**Calculated distance to the site's neighbours, maximum gap near the Fermi level and change in volume per atom for point defects in crystals that contain nitrogen**

We calculated the distance to the site's neighbours, maximum gap near the Fermi level and change in volume per atom of 16 point defects in crystals that contain nitrogen with LDA in Quantum ESPRESSO, and the table collects the results.

```
crystal     crystal structure                                                               defect  mean distance to neighbours (Å)  max. gap near the Fermi level (eV)  change in volume (%)
GaInN2                   P3m1                                           Zn-doped, cell of 36 atoms                            1.988                                0.51                -1.698
Al5GaN6                  P31m                                                               20% Zn                            1.981                                3.40                 2.023
Sc2AlN3                  Cmcm                                           Zn-doped, cell of 24 atoms                            2.240                                0.40                 1.095
Al2GaN3                  P3m1                                                               25% Sc                            2.018                                2.70                 5.421
Sc3AlIn2N6               C2/m                                                              16.7% C                            2.232                                1.10                 1.963
Sc2InN3                 P-3m1                                                              4.17% O                            2.327                                0.36                -0.108
YScAlN3                  P3m1                                           Pb-doped, cell of 24 atoms                            2.402                                0.32                 0.503
GaN                    Cmc2_1                   12.5% C, +1.2% biaxial strain in the (11-20) plane                            1.948                                1.73                 0.258
GaAlN2                   P3m1                                           Ge-doped, cell of 36 atoms                            1.899                                2.86                 1.106
ScInN2                   Pmmn                                                               25% Mg                            2.252                                2.06                -0.682
NaCNO                     R3m                                           Li-doped, cell of 32 atoms                            2.227                                4.26                -3.001
Si3N4                    P31c                                            C-doped, cell of 28 atoms                            1.802                                2.98                 1.146
GaAl3N4                  P3m1                                            O-doped, cell of 32 atoms                            1.944                                3.00                 1.018
Al5Ga3N8                   Cm                                           Ge-doped, cell of 32 atoms                            1.952                                3.07                 1.151
ScAlN2                    R3m                                           Si-doped, cell of 28 atoms                            2.423                                1.16                 5.005
Sc2AlInN4                P2/m  Ti-doped, −0.5% biaxial strain in the (001) plane, cell of 32 atoms                            2.091                                1.16                -0.566
```

The maximum gap near the Fermi level does not follow the change in volume per atom in any clear way here. Zn-doped Sc2AlN3 and Ge-doped GaAlN2 have nearly the same change in volume per atom, 1.095 % and 1.106 %, but clearly different maximum gaps near the Fermi level, 0.40 eV and 2.86 eV. Al2GaN3 with 25% Sc has the largest change in volume per atom in the table, 5.421 %, and Li-doped NaCNO the smallest, -3.001 %. A mean change in volume per atom of 1.872 % holds for the 10 crystals that contain aluminium, against -0.681 % for the rest.